### Crystals that contain arsenic, with calculated band gap and formation energy

Listed below are 9 crystals that contain arsenic. For each, the band gap and formation energy were calculated with r2SCAN+D3(BJ), using the unnamed plane-wave code. Not every crystal listed here is known to be synthesizable. Some exist only as calculated structures.

| crystal | structure | band gap (eV) | formation energy (eV/atom) |
|---|---|---|---|
| In6AsN5 | P31m | 0.0 | −0.10 |
| Y2Bi2AsCl | P3m1 | 0.0 | −0.84 |
| As3PSe6 | Pm | 0.3 | −0.07 |
| In2AsP | R3m | 0.5 | −0.36 |
| AlGa2In3As6 | C2 | 0.7 | −0.41 |
| Cs4CdAsP | R3m | 1.0 | −0.51 |
| AlB3AsN3 | Pmm2 | 1.1 | −0.45 |
| As2Se3 | P2_1/c | 1.5 | −0.13 |
| SnAs2H22C16Br6F2 | P-1 | 2.3 | −0.31 |

No clear link between the formation energy and the band gap appears in these data.